### Density and volume per atom computed for crystals of space group R3m

Calculations with optB88-vdW in CP2K 2026.2 give the density and volume per atom of the 9 crystals of space group R3m shown in the table. The mean atomic mass column is derived from the formula of each crystal, not calculated.

```
crystal,mean atomic mass (u),density (g/cm³),volume per atom (Å³)
NaYI2F2,67,4.2,26.4
MoTeS,85,6.4,22.3
Al3In2As3N2,56,4.6,20.3
NbS2,52,4.4,19.6
GeSn6C7,62,6.1,16.9
BaTiO3,47,5.8,13.3
HfTaCN,96,14.0,11.4
TaNbCN,75,11.2,11.1
TaMoCN,76,11.5,10.9
```

As a rule, though not without exception, a crystal with a higher density has a smaller volume per atom. An exception: MoTeS has a higher density than NbS2 (6.4 g/cm³ and 4.4 g/cm³), but the volume per atom of MoTeS, 22.3 Å³, is larger than that of NbS2, 19.6 Å³. Density equals the mean atomic mass divided by the volume per atom. For MoTeS the mean atomic mass is 85 u, for NbS2 it is 52 u. The heavier atoms of MoTeS more than offset its larger volume per atom, which makes MoTeS the denser crystal.